**Crystals of space group P4/mmm that contain aluminium and their calculated formation energy and basal-plane Drude plasma energy**

This table gives the formation energy and basal-plane Drude plasma energy of 10 crystals of space group P4/mmm that contain aluminium as calculated with r2SCAN in the unnamed code.

| crystal | formation energy (eV/atom) | basal-plane Drude plasma energy (eV) |
|---|---|---|
| Al3Rh2Ru | -1.06 | 5.11 |
| NbAlRh2 | -0.84 | 6.25 |
| Al2CuPt3 | -0.82 | 7.69 |
| TaAlRu2 | -0.75 | 3.83 |
| Ti3Al2W | -0.33 | 3.25 |
| TaAl | -0.28 | 5.03 |
| TiAl3 | -0.18 | 5.20 |
| AlCu | -0.18 | 7.19 |
| TiTa2Al | -0.07 | 4.18 |
| TaAl4W | -0.03 | 5.41 |

In the basal-plane Drude plasma energy column, the top value is found for Al2CuPt3 and the bottom value for Ti3Al2W, 7.69 eV and 3.25 eV respectively. Between the basal-plane Drude plasma energy and the formation energy, no consistent trend can be seen here. For the 3 crystals that contain titanium, the basal-plane Drude plasma energy averages 4.21 eV. The others average 5.79 eV.